Using rSCAN in GPAW, I worked out the lattice parameter a, density and band gap for 10 crystals of space group F-43m, and these calculated values make up the table below. It should be said that the mean atomic mass is taken from the formula and is not an output of the calculations.

```
crystal,a (Å),mean atomic mass (u),density (g/cm³),band gap (eV)
TiGeO4,8.1700,30.7,2.25,4.8
Mg4SiSnO8,8.3407,26.6,4.26,4.0
BaCaScTaO6,8.1257,49.9,6.18,3.6
KLaHfTiO6,8.0046,50.0,6.48,2.9
Cd4SiSnO8,8.9434,51.7,6.73,1.2
LiMg2Ge,6.6899,32.0,2.84,0.0
Mg2AgGe,6.7323,57.3,4.99,0.0
Mg2AuGe,6.6828,79.6,7.08,0.0
Li2AlAg,6.2805,37.2,3.99,0.0
Mg2CuGe,6.4861,46.2,4.50,0.0
```

Cd4SiSnO8 comes out with the largest lattice parameter a in the table, 8.9434 Å, whilst Li2AlAg has the smallest lattice parameter a, 6.2805 Å. Crystals whose band gap is larger mostly turn out to have a larger lattice parameter a as well.

TiGeO4 goes against this. Its band gap is larger than that of Cd4SiSnO8 (4.8 eV against 1.2 eV), yet its lattice parameter a is smaller (8.1700 Å against 8.9434 Å). Going down the group in the series Mg2CuGe 6.4861 Å, Mg2AgGe 6.7323 Å, Mg2AuGe 6.6828 Å, the lattice parameter a goes up at some steps and down at others. If the table is split into the 5 crystals that contain oxygen and the remainder, the mean lattice parameter a is 8.3169 Å for the first group and 6.5743 Å for the second.